### Mean nearest-neighbour distance, density, minimum direct gap and minimum optical phonon frequency for a set of crystals that contain nitrogen

In the table below are the mean nearest-neighbour distance, density, minimum direct gap and minimum optical phonon frequency of 20 crystals that contain nitrogen. These values were not taken from elsewhere but calculated by us with r2SCAN in the unnamed code.

| crystal | structure | mean nearest-neighbour distance (Å) | density (g/cm³) | minimum direct gap (eV) | min. optical phonon at Γ (cm⁻¹) |
|---|---|---|---|---|---|
| MgGeN2 | P3m1 | 1.872 | 4.3 | 0.6 | 165.99 |
| MgZrN2 | R-3m | 2.239 | 5.2 | 2.5 | 164.26 |
| MgGeN2 | R3m | 1.872 | 4.4 | 0.7 | 161.90 |
| YN | P6_3/mmc | 2.320 | 5.0 | 1.4 | 161.55 |
| GaIn2N3 | Imm2 | 2.021 | 6.7 | 0.3 | 108.00 |
| InAlN2 | Pmn2_1 | 1.946 | 5.5 | 1.5 | 106.24 |
| YSc3InN5 | I4mm | 2.241 | 5.5 | 0.6 | 103.46 |
| Sc4GaN5 | R-3m | 2.215 | 4.8 | 1.7 | 98.82 |
| AlGaInN3 | P3m1 | 1.948 | 5.7 | 1.2 | 90.94 |
| Ga3In2N5 | I-4m2 | 2.002 | 6.5 | 0.9 | 87.41 |
| GaInB2N4 | P3m1 | 1.678 | 5.7 | 1.3 | 84.51 |
| AlIn5N6 | Pmm2 | 2.069 | 6.5 | 0.3 | 67.94 |
| HfCdN2 | P3m1 | 2.179 | 9.7 | 1.4 | 63.69 |
| Al2GaIn2N5 | R3m | 1.946 | 5.6 | 1.1 | 61.40 |
| Ga3In2N5 | R3m | 1.991 | 6.5 | 0.5 | 58.94 |
| ScIn5N6 | P3m1 | 2.145 | 6.3 | 0.6 | 49.41 |
| Sc2AlN3 | I4/mmm | 2.086 | 4.2 | 0.8 | 43.71 |
| Ba2H3S6N | P-62m | 1.777 | 3.1 | 0.9 | −47.67 |
| ScAlBN3 | P3m1 | 1.762 | 3.4 | 3.2 | −76.60 |
| YGa2N3 | P-3m1 | 2.204 | 6.7 | 1.8 | −135.83 |

Of all the entries, MgGeN2 (P3m1) shows the highest minimum optical phonon frequency, namely 165.99 cm⁻¹, and YGa2N3 the lowest, namely −135.83 cm⁻¹. Knowing the mean nearest-neighbour distance of a crystal in this table tells us little about its minimum optical phonon frequency.

Negative entries in this table of phonon frequencies should be read as imaginary frequencies. Their presence shows that the structure cannot remain stable in this form.